# Arsenic-doped crystals, with calculated maximum atomic spin moment and maximum gap near the Fermi level

Calculations with r2SCAN in the unnamed code gave the maximum atomic spin moment and maximum gap near the Fermi level of the 13 arsenic-doped crystals listed here.

```
crystal   crystal structure                             defect  max. spin moment of an atom (μB)  max. gap near the Fermi level (eV)
CN                     Pnnm         As-doped, cell of 32 atoms                              0.18                               1.322
MgZnSe2                P3m1         As-doped, cell of 36 atoms                              0.20                               1.903
Zn2CdS3               I-4m2         As-doped, cell of 30 atoms                              0.25                               1.243
LaYGeO5                  Pc         As-doped, cell of 32 atoms                              0.26                               2.012
Mg2Zn3S5                R3m         As-doped, cell of 30 atoms                              0.30                               1.448
PbTiO3                 P4mm         As-doped, cell of 30 atoms                              0.31                               0.779
MgS               rock salt         As-doped, cell of 54 atoms                              0.32                               2.571
In2Se3                    –  As-doped, sheet, cell of 30 atoms                              0.33                               0.750
MgSiO3                 Pnma         As-doped, cell of 40 atoms                              0.34                               2.077
Ga2S3                  P6_1         As-doped, cell of 30 atoms                              0.35                               1.373
MgTiO3                    –  As-doped, sheet, cell of 30 atoms                              0.38                               1.522
ZnS                  P6_3mc         As-doped, cell of 48 atoms                              0.38                               1.261
SrTiO3               I4/mcm         As-doped, cell of 40 atoms                              0.39                               0.675
```

Between the maximum atomic spin moment and the maximum gap near the Fermi level, the table revealed no consistent tendency. The largest maximum atomic spin moment was calculated for As-doped SrTiO3, at 0.39 μB, and the smallest maximum atomic spin moment for As-doped CN, at 0.18 μB.